Computed distance to the site's neighbours, density of states near the Fermi level and substitution energy for a set of lanthanum-doped crystals

Listed below are the distance to the site's neighbours, density of states near the Fermi level and substitution energy of 6 lanthanum-doped crystals, as obtained from calculations at the PBEsol level with GPAW.

```
crystal    crystal structure                      defect  mean distance to neighbours (Å)  DOS within 0.4 eV of the Fermi level (states/eV per atom)  substitution energy (eV)
BaGa6Ir               P4/mmm  La-doped, cell of 32 atoms                           3.3996                                                       0.37                      -0.7
BaNi2P4               I4/mmm  La-doped, cell of 28 atoms                           3.4669                                                       0.35                      -0.3
BaSrAlGa3               P3m1  La-doped, cell of 24 atoms                           3.3915                                                       0.61                      -0.4
Y                        hcp  La-doped, cell of 36 atoms                           3.5587                                                       1.65                       0.1
BaSrSi4                 P2/m  La-doped, cell of 24 atoms                           3.1421                                                       0.33                      -0.5
Ba                       bcc  La-doped, cell of 32 atoms                           4.0882                                                       1.41                       0.7
```

In the majority of cases, the crystals of higher substitution energy are also those of larger distance to the site's neighbours. An exception is La-doped BaSrAlGa3. Its substitution energy (-0.4 eV) is higher than that of La-doped BaGa6Ir (-0.7 eV), yet its distance to the site's neighbours, 3.3915 Å, is smaller than the 3.3996 Å of La-doped BaGa6Ir. The highest substitution energy in the table belongs to La-doped Ba, with 0.7 eV. At the other end of the range lies La-doped BaGa6Ir, with -0.7 eV.

All defects are taken as neutral. Their energies are given for atoms exchanged with the pure elements.